## Survey of density and transverse speed of sound in crystals of two elements

This table brings together the density and transverse speed of sound of 10 crystals of two elements. The numbers come from calculations with LDA in CP2K. One column, the mean atomic mass, is simply worked out from the formula rather than calculated.

```
crystal	structure	density (g/cm³)	mean atomic mass (u)	transverse speed of sound (km/s)
ZnTe	zinc blende	5.86	96	2.12
ZrSe2	P2_1/c	6.21	83	2.21
LaAl2	cubic Laves	4.99	64	3.14
Ge3C	P3m1	5.88	57	3.22
SnC	rock salt	8.38	65	3.58
SnO2	Pa-3	7.74	50	3.89
AlCo	CsCl type	6.58	43	4.44
Mg2Si	antifluorite	2.04	26	4.91
Si7C	P-43m	2.59	26	5.46
GeC3	P-4m2	5.46	27	6.88
```

Among these crystals, GeC3 has the highest transverse speed of sound, at 6.88 km/s, while ZnTe has the lowest transverse speed of sound, at 2.12 km/s. As a rule, though not without exceptions, a crystal with a higher transverse speed of sound in this table has a lower mean atomic mass. An exception to this trend shows up with GeC3 and Mg2Si. Although GeC3 has the higher transverse speed of sound of the two (6.88 km/s against 4.91 km/s), its mean atomic mass is higher, at 27 u against 26 u. The mean transverse speed of sound is 4.79 km/s among the 4 crystals that contain carbon and 3.45 km/s among the rest.